# Calculated volume per atom and minimum direct gap of crystals of space group P-6m2

Below are the volume per atom and minimum direct gap of 8 crystals of space group P-6m2. All values were calculated with r2SCAN+D3(BJ) in VASP.

| crystal | volume per atom (Å³) | minimum direct gap (eV) |
|---|---|---|
| GaTlSeS | 26.1 | 0.31 |
| WMoSe4 | 20.5 | 1.35 |
| Mo2Se3S | 19.8 | 0.70 |
| GaInSe2 | 27.0 | 1.01 |
| WMoS4 | 17.9 | 1.58 |
| Al4PN3 | 18.0 | 1.93 |
| GaInSeS | 25.5 | 1.23 |
| AlBN2 | 12.3 | 2.99 |

As a tendency, crystals with a larger volume per atom showed a smaller minimum direct gap. One exception was GaInSeS: its volume per atom was larger than that of Mo2Se3S (25.5 Å³ against 19.8 Å³), yet its minimum direct gap was larger (1.23 eV against 0.70 eV).